**Effective hole masses for a set of crystals that contain hafnium**

For 11 crystals that contain hafnium, we calculated the effective hole masses with PBEsol as implemented in GPAW. The mean atomic mass follows from the formula alone and does not come from the calculations.

```
crystal               mean atomic mass (u)  hole mass (mₑ)
HfSi2Ge4SnO16 (C2/m)                    37           1.509
HfTi3O8 (Cmmm)                          38           2.510
Zr2HfSnO8 (I-42m)                       51           1.492
Ba3HfTi2O9 (P-3m1)                      55           1.140
Sr2HfSnO6 (Fm-3m)                       57           1.171
Hf3SiO8 (C2/m)                          58           2.456
HfCd2SnO6 (P4/m)                        62           1.656
Ba2Hf7S16 (R-3)                         81           1.214
Zr3HfSe8 (P1)                           90           0.261
ZrHfSe4 (Pc)                            98           0.261
ZrHf3Se8 (P1)                          105           0.251
```

The mean atomic mass mostly decreases as the effective hole mass increases, so a larger effective hole mass usually means a lower mean atomic mass. The tendency does not hold for Hf3SiO8 and Zr2HfSnO8. Although Hf3SiO8 has a larger effective hole mass, 2.456 mₑ compared with 1.492 mₑ, its mean atomic mass of 58 u is higher than the 51 u of Zr2HfSnO8.

The effective hole mass is largest for HfTi3O8 and smallest for ZrHf3Se8. A mean effective hole mass of 0.258 mₑ is found for the 3 crystals that contain selenium, while the other crystals average 1.643 mₑ.